### Calculated ionisation energy and electron affinity of films with (110) faces

We compute the ionisation energy and electron affinity of 13 films with (110) faces with PBEsol, using Quantum ESPRESSO, and collect the results in the table below.

```
crystal        crystal structure                    film  ionisation energy (eV)  electron affinity (eV)
AlSb(110)                      –  9 Å, Sb at the surface                     4.9                   4.236
Ba2AgSb(110)             Heusler                   8.7 Å                     2.9                   2.797
ZrO2(110)               I4_1/amd                   5.7 Å                     6.7                   2.780
ZnSe(110)            zinc blende                  11.9 Å                     5.7                   3.965
SrF2(110)               fluorite                  10.2 Å                     6.5                   0.926
Ga2AsN(110)                 C2/m                   3.4 Å                     4.6                   4.243
SiSn(110)            zinc blende        12.7 Å, H-capped                     4.5                   3.561
In2AsP(110)                I-42d                   6.3 Å                     5.0                   4.616
PbO2(110)                 rutile                  10.6 Å                     7.3                   7.186
GaBi(110)            zinc blende                   9.0 Å                     4.1                   3.997
Pb5Te4Se(110)             I4/mmm                   6.4 Å                     4.4                   3.508
ZrSiO4(110)                    –   9 Å, O at the surface                     7.9                   3.568
Li2GeO3(110)              Cmc2_1                  14.3 Å                     6.0                   2.600
```

Across the table, the electron affinity gives no clear indication of the ionisation energy. Although the electron affinity of SiSn(110) (3.561 eV) is close to that of ZrSiO4(110) (3.568 eV), their ionisation energy differs clearly, at 4.5 eV and 7.9 eV.